**Change in volume per atom, maximum gap near the Fermi level and distance to the site's neighbours of point defects in crystals that contain indium**

r2SCAN calculations in the unnamed code give the change in volume per atom, maximum gap near the Fermi level and distance to the site's neighbours of the 13 point defects in crystals that contain indium listed here.

| crystal | crystal structure | defect | change in volume (%) | max. gap near the Fermi level (eV) | mean distance to neighbours (Å) |
|---|---|---|---|---|---|
| In4AsP3 | P-43m | Ge-doped, cell of 32 atoms | 0.71 | 0.6 | 2.60 |
| InCuO2 | R-3m | S-doped, cell of 28 atoms | 3.71 | 0.7 | 2.01 |
| Al6InSb7 | R3m | 3.57% Si | -0.90 | 1.3 | 2.48 |
| InAs | zinc blende | Hf-doped, cell of 54 atoms | 0.61 | 0.2 | 2.60 |
| In2Ge2O7 | Fd-3m | B-doped, cell of 44 atoms | 0.62 | 1.3 | 2.12 |
| Ga2In6As7P | Pm | Zn-doped, cell of 32 atoms | -0.24 | 0.4 | 2.47 |
| MgAlInSe4 | I-4 | Ge-doped, cell of 56 atoms | 0.37 | 1.6 | 2.53 |
| In7As4P3 | R3 | Sn-doped, cell of 28 atoms | 1.64 | 0.2 | 2.75 |
| Ga2In3P5 | R3m | Pb-doped, cell of 30 atoms | 1.75 | 0.7 | 2.66 |
| In2CdO4 | spinel | 6.25% Mg | -0.84 | 1.6 | 2.13 |
| AlGaInP3 | C2 | Si-doped, cell of 36 atoms | -0.48 | 1.8 | 2.29 |
| AgInTe2 | P-4m2 | Ga-doped, cell of 32 atoms | -1.26 | 0.2 | 2.67 |
| InCuSe2 | I-42d | 25% As | -0.11 | 0.3 | 2.64 |

A larger distance to the site's neighbours tends to go with a smaller maximum gap near the Fermi level. Exceptions exist. For Ge-doped MgAlInSe4, the distance to the site's neighbours is 2.53 Å and the maximum gap near the Fermi level 1.6 eV, for S-doped InCuO2 they are 2.01 Å and 0.7 eV, so the distance to the site's neighbours of Ge-doped MgAlInSe4 is larger while its maximum gap near the Fermi level is larger.

Pb-doped Ga2In3P5 and Hf-doped InAs also run against the tendency, since the distance to the site's neighbours is larger for Pb-doped Ga2In3P5 (2.66 Å against 2.60 Å) but the maximum gap near the Fermi level of Pb-doped Ga2In3P5 (0.7 eV) is larger than that of Hf-doped InAs (0.2 eV). The 3 crystals that contain oxygen have a mean distance to the site's neighbours of 2.09 Å, the others one of 2.57 Å.